Entries: 11 crystals that contain iron. Columns: maximum atomic spin moments, as calculated with LDA in VASP 6.6.1. Geometries come from an earlier relaxation with PBEsol. Only the mean atomic mass is not computed here. It is derived from the formula.

\begin{tabular}{lrr}
\hline
crystal & mean atomic mass (u) & max. spin moment of an atom (μB) \\
\hline
MnFe (R-3m) & 55.39 & 0.00 \\
FeNi3Pd2 (P4mm) & 74.13 & 2.65 \\
MnFe3 (P4/mmm) & 55.62 & 2.17 \\
Fe6CoPt5 (P4/mmm) & 114.12 & 2.73 \\
Fe3Co2Pt3 (P-4m2) & 108.83 & 2.63 \\
Fe6CoPd5 (P4/mmm) & 77.18 & 2.81 \\
Mn2Fe2Co (I4mm) & 56.10 & 2.24 \\
InFe3Cu4 (Pmmm) & 67.07 & 2.44 \\
MnFe2Co8Pt (Pmm2) & 69.43 & 2.38 \\
HfMn3Fe3Si4Ge2 (P1) & 59.11 & 1.45 \\
MnFe3Pd2Pt2 (Pmmm) & 103.18 & 2.79 \\
\hline
\end{tabular}

The maximum atomic spin moment ranges from 0.00 μB for MnFe to 2.81 μB for Fe6CoPd5. As a rule, though not without exceptions, a crystal with a higher mean atomic mass also has a larger maximum atomic spin moment. Fe6CoPt5 and Fe6CoPd5 run against this: Fe6CoPt5 has the higher mean atomic mass (114.12 u against 77.18 u), yet its maximum atomic spin moment is smaller, 2.73 μB against 2.81 μB. The 6 crystals that contain manganese have a mean maximum atomic spin moment of 1.84 μB. The others average 2.65 μB.